The table covers 16 point defects in crystals that contain titanium. Their density of states near the Fermi level and distance to the site's neighbours were obtained from calculations with HSE06 in the unnamed plane-wave code.

```
crystal,crystal structure,defect,DOS within 0.4 eV of the Fermi level (states/eV per atom),mean distance to neighbours (Å)
Ti3AlC,Pm-3m,"Nb-doped, cell of 40 atoms",0.46,2.15
Ti2AlC,P6_3/mmc,"S-doped, cell of 32 atoms",0.32,2.25
TiCoSi,P-62m,"Fe-doped, cell of 27 atoms",0.34,2.59
Ti5Ni4P4,I4/m,"Pt-doped, cell of 26 atoms",0.45,2.62
Ti5Se4,I4/m,"Br-doped, cell of 27 atoms",0.51,2.66
Ti5Si3,P6_3/mcm,"Hf-doped, cell of 48 atoms",0.42,2.66
Ti10Ga6C,P-31m,3.33% Ta,0.58,2.70
Ti10Si3Ge3,P-62m,"Ga-doped, cell of 32 atoms",0.42,2.75
TiSi,Pnma,"Sb-doped, cell of 32 atoms",0.33,2.76
Ti3Au,Pm-3n,12.5% Ni,0.71,2.78
Ti5Sn3,P6_3/mcm,"Ge-doped, cell of 32 atoms",0.51,2.82
Ti2Cu,I4/mmm,"Zr-doped, cell of 27 atoms",0.39,2.88
Ti2GaC,P6_3/mmc,"Si-doped, cell of 32 atoms",0.25,2.92
TiAg,P4/nmm,"Zr-doped, cell of 32 atoms",0.32,2.93
Ti3Pd5,P4/mmm,"Hf-doped, cell of 32 atoms",0.45,2.96
Ti2In5,P4/mbm,25% Zr,0.48,3.08
```

The highest density of states near the Fermi level belongs to Ti3Au with 12.5% Ni and the lowest density of states near the Fermi level to Si-doped Ti2GaC. Distance to the site's neighbours and density of states near the Fermi level show no consistent trend with respect to each other here. For Ga-doped Ti10Si3Ge3 and Ti3Au with 12.5% Ni the distance to the site's neighbours nearly matches (2.75 Å, 2.78 Å), while the density of states near the Fermi level clearly does not (0.42 states/eV per atom, 0.71 states/eV per atom).